# Cadmium-doped crystals: distance to the site's neighbours and change in volume per atom

For 9 cadmium-doped crystals, we calculated the distance to the site's neighbours and change in volume per atom with PET-OMat-S, using UPET 0.3.1. The results are collected in the table below.

| crystal | crystal structure | defect | mean distance to neighbours (Å) | change in volume (%) |
|---|---|---|---|---|
| LuAl7Au3 | R-3c | Cd-doped, cell of 44 atoms | 2.698 | 0.88 |
| Al2Ru | Fddd | Cd-doped, cell of 24 atoms | 2.739 | 1.85 |
| ZnWO4 | P2/c | Cd-doped, cell of 24 atoms | 2.267 | 3.71 |
| GaIn2AsP2 | P3m1 | Cd-doped, cell of 36 atoms | 2.568 | -0.13 |
| Al2Ga3InSb6 | P3m1 | Cd-doped, cell of 36 atoms | 2.814 | 0.82 |
| BaCu2O2 | I4_1/amd | Cd-doped, cell of 30 atoms | 2.190 | 2.08 |
| TaAlCo2 | Heusler | Cd-doped, cell of 32 atoms | 2.658 | 1.15 |
| AlFeCo2 | Heusler | Cd-doped, cell of 32 atoms | 2.561 | 1.72 |
| InAg6Sn | P4/mmm | Cd-doped, cell of 32 atoms | 2.992 | -0.36 |

In most cases, the crystal with the larger change in volume per atom has the smaller distance to the site's neighbours. Against the tendency, the distance to the site's neighbours of Cd-doped Al2Ru is larger than that of Cd-doped GaIn2AsP2 (2.739 Å against 2.568 Å), even though Cd-doped Al2Ru has the larger change in volume per atom (1.85 % against -0.13 %).

If we take only the 3 crystals that contain indium, the mean change in volume per atom is 0.11 %, compared with 1.90 % for the remaining ones. Cd-doped ZnWO4 has the largest change in volume per atom in the table, 3.71 %, and Cd-doped InAg6Sn the smallest, -0.36 %.